Below are maximum gap near the Fermi level and outward shift of the neighbours of 13 point defects in crystals that contain aluminium, calculated with r2SCAN using VASP 6.6.1.

```
crystal     crystal structure                                                      defect  max. gap near the Fermi level (eV)  mean outward shift of neighbours (Å)
AlInAs2                   R3m                                In vacancy, cell of 27 atoms                                 0.8                                -0.272
AlGa5As6                 P3m1           As-on-Ga antisite (site 5 of 5), cell of 36 atoms                                 0.5                                 0.141
AlGaAg2Te4                I-4                  Ag vacancy (site 2 of 2), cell of 31 atoms                                 1.3                                -0.187
Al2InP3                  Pmm2                   P vacancy (site 3 of 4), cell of 23 atoms                                 0.7                                -0.186
GaAlAs2                    Cm                  As vacancy (site 6 of 6), cell of 35 atoms                                 0.6                                -0.127
Sc3Al3WO12                 R3                                Al vacancy, cell of 37 atoms                                 1.6                                 0.385
Al3GaSbAs3                R3m                         As-on-Ga antisite, cell of 32 atoms                                 0.5                                 0.124
AlInAsP                  P3m1  Al-on-P antisite (next to 3 Al and 1 In), cell of 36 atoms                                 0.9                                 0.154
Al4As3P                  Pmm2  As-on-Al antisite (next to 2 As and 2 P), cell of 32 atoms                                 0.5                                 0.141
Mg2AlIN2                I-4m2                         Mg-on-Al antisite, cell of 30 atoms                                 2.8                                 0.181
GaAlP2                   P3m1         P vacancy (next to 1 Al and 3 Ga), cell of 35 atoms                                 1.0                                -0.158
ScAlO3                    R32                         Sc-on-Al antisite, cell of 40 atoms                                 4.9                                 0.127
Y3Sc2AlN6                P3m1                   N vacancy (site 1 of 6), cell of 35 atoms                                 0.8                                 0.135
```

Across these crystals, knowing the outward shift of the neighbours says little about the maximum gap near the Fermi level. The outward shift of the neighbours is largest for the Al vacancy in Sc3Al3WO12 and smallest for the In vacancy in AlInAs2, at 0.385 Å and -0.272 Å respectively.